This page collects the formation energy and mean nearest-neighbour distance of 9 crystals of space group P4/mmm, as calculated with PET-MAD-S 1.6 in UPET 0.3.1. The mean atomic mass is not a calculated result. It follows directly from the chemical formula.

| crystal | formation energy (eV/atom) | mean nearest-neighbour distance (Å) | mean atomic mass (u) |
|---|---|---|---|
| Na2CaZnF6 | -3.0926 | 2.18 | 26.5 |
| TiTaAl6 | -0.4078 | 2.71 | 48.8 |
| CdPb3Te2S2 | -0.5067 | 3.06 | 131.7 |
| TaMo5 | -0.0784 | 2.74 | 110.1 |
| GaInS2 | -0.4958 | 2.72 | 62.2 |
| Rb2Pb2H5Br | -0.2096 | 2.51 | 67.0 |
| SrMgF4 | -3.8768 | 2.27 | 31.3 |
| In2SbN | 0.7545 | 2.74 | 91.4 |
| RbAlF4 | -3.6655 | 1.98 | 31.4 |

A higher formation energy tends to go with a higher mean atomic mass, although not in every case. This does not hold for Rb2Pb2H5Br and CdPb3Te2S2. The formation energy of Rb2Pb2H5Br is higher (-0.2096 eV/atom against -0.5067 eV/atom), but its mean atomic mass of 67.0 u is lower than the 131.7 u of CdPb3Te2S2. The formation energy ranges from -3.8768 eV/atom for SrMgF4 up to 0.7545 eV/atom for In2SbN.